Calculations with r2SCAN in GPAW provide the maximum atomic spin moment and density of states near the Fermi level of the 7 films that contain cobalt compiled below. The crystal structures had been relaxed beforehand with PBEsol.

```
crystal                            film  max. spin moment of an atom (μB)  DOS within 0.2 eV of the Fermi level (states/eV per atom)
Fe3Co2(0001)    10 Å, Co at the surface                              2.68                                                        1.1
Co5Mo4Si6(110)   9 Å, Mo at the surface                              0.47                                                        0.7
CoCu(0001)       8 Å, Cu at the surface                              1.82                                                        0.5
Ti2Co(001)      10 Å, Ti at the surface                              1.07                                                        1.2
TiNbCo(001)     10 Å, Nb at the surface                              1.53                                                        1.1
TiVCo(001)       10 Å, V at the surface                              1.53                                                        1.0
CoPd(0001)       8 Å, Pd at the surface                              2.01                                                        0.8
```

Among the entries, the largest maximum atomic spin moment belongs to Fe3Co2(0001), at 2.68 μB, and the smallest to Co5Mo4Si6(110), at 0.47 μB. In this set, maximum atomic spin moment and density of states near the Fermi level do not appear to be related in any clear way.